## Calculated volumes per atom of crystals that contain antimony

This section reports the volumes per atom of 9 crystals that contain antimony. The values were computed at the PBE+D2 level using Quantum ESPRESSO. Mean atomic masses are taken from the formula of each crystal.

| crystal | structure | volume per atom (Å³) | mean atomic mass (u) |
|---|---|---|---|
| Sb2Te3 | R-3m | 32.10 | 125.26 |
| SbTe | P-3m1 | 31.58 | 124.68 |
| Al3SbAs2 | P3m1 | 24.47 | 58.76 |
| Al2SbAs | R3m | 25.47 | 62.66 |
| GaIn2Sb2As | Imm2 | 29.74 | 102.97 |
| Mg3Sb2 | P-3m1 | 25.86 | 63.29 |
| Ni2SbAs | P-6m2 | 15.63 | 78.52 |
| SbTe | P6_3/mmc | 37.54 | 124.68 |
| Sb2Se3 | R-3m | 26.86 | 96.09 |

A higher mean atomic mass usually goes together with a larger volume per atom in this table. The tendency does not hold for Ni2SbAs and Al2SbAs: Ni2SbAs has the higher mean atomic mass, 78.52 u against 62.66 u, but a smaller volume per atom, 15.63 Å³ against 25.47 Å³. The volume per atom ranges from 15.63 Å³ for Ni2SbAs to 37.54 Å³ for SbTe (P6_3/mmc). Among the 3 entries that contain tellurium, the mean volume per atom is 33.74 Å³. Among the other entries, it is 24.67 Å³.